The table below lists the maximum gap near the Fermi level and substitution energy of 7 phosphorus-doped crystals that contain germanium, calculated with r2SCAN in GPAW 26.7.0.

\begin{tabular}{lrrrr}
\hline
crystal & crystal structure & defect & max. gap near the Fermi level (eV) & substitution energy (eV) \\
\hline
CdCu2GeSe4 & I-42m & P-doped, cell of 32 atoms & 0.208 & 0.9 \\
Ge2SnTe2Se & Cm & P-doped, cell of 24 atoms & 0.236 & 0.7 \\
GeSnTeS & R3m & P-doped, cell of 28 atoms & 0.308 & 0.7 \\
Si5Ge2 & Imm2 & P-doped, cell of 28 atoms & 0.336 & 0.3 \\
SiGe & R-3m & P-doped, cell of 32 atoms & 0.406 & 0.5 \\
Si3Ge2 & Cm & P-doped, cell of 30 atoms & 0.660 & 0.5 \\
Si9Ge & R3m & P-doped, cell of 30 atoms & 0.738 & 0.5 \\
\hline
\end{tabular}

The largest maximum gap near the Fermi level in the table belongs to P-doped Si9Ge, at 0.738 eV, and the smallest to P-doped CdCu2GeSe4, at 0.208 eV. As a rule, though not in every case, the maximum gap near the Fermi level is smaller where the substitution energy is higher. P-doped Si3Ge2 and P-doped Si5Ge2 go against this tendency. P-doped Si3Ge2 has the higher substitution energy (0.5 eV against 0.3 eV), yet its maximum gap near the Fermi level is larger (0.660 eV against 0.336 eV). The mean maximum gap near the Fermi level is 0.535 eV among the 4 crystals that contain silicon and 0.251 eV among the rest. The energies below are for neutral defects, taking the pure elements as the source and sink of the exchanged atoms.